Computed isotopically pure lattice thermal conductivity at 300 K and bulk modulus of crystals that contain magnesium

The table below lists the isotopically pure lattice thermal conductivity at 300 K and bulk modulus of 17 crystals that contain magnesium. All values were calculated with PBEsol in VASP.

| crystal | structure | lattice thermal conductivity at 300 K, single isotopes (W/(m K)) | bulk modulus (GPa) |
|---|---|---|---|
| MgS | zinc blende | 34 | 58.47 |
| MgZnAl4O8 | F-43m | 27 | 197.22 |
| MgSiO3 | R-3 | 24 | 202.22 |
| CaMg3O4 | Pm-3m | 14 | 143.15 |
| Mg2Zn3SeS4 | I-4m2 | 12 | 66.90 |
| LiMgP | half-Heusler | 11 | 56.22 |
| MgZnO2 | R-3m | 11 | 173.22 |
| MgAl2Se4 | I-42m | 10 | 38.70 |
| MgCdS2 | I-42d | 8 | 59.66 |
| MgZn2O3 | P-3m1 | 8 | 178.11 |
| Ca2MgSe3 | P-3m1 | 7 | 56.04 |
| MgCdSe2 | P-4m2 | 7 | 49.88 |
| Mg2Zn2CdTe5 | I-4m2 | 6 | 42.44 |
| CaMgS2 | P4/mmm | 5 | 68.08 |
| CaMg2Bi2 | P-3m1 | 4 | 38.29 |
| K2MgF4 | I4/mmm | 3 | 50.95 |
| NaMgSb | P4/nmm | 2 | 28.72 |

Crystals with a higher isotopically pure lattice thermal conductivity at 300 K tended to have a higher bulk modulus as well. An exception to this was MgS: its isotopically pure lattice thermal conductivity at 300 K (34 W/(m K)) was higher than that of MgZn2O3 (8 W/(m K)), but its bulk modulus (58.47 GPa) was lower than that of MgZn2O3 (178.11 GPa). MgS came out with the highest isotopically pure lattice thermal conductivity at 300 K, 34 W/(m K), and NaMgSb with the lowest isotopically pure lattice thermal conductivity at 300 K, 2 W/(m K).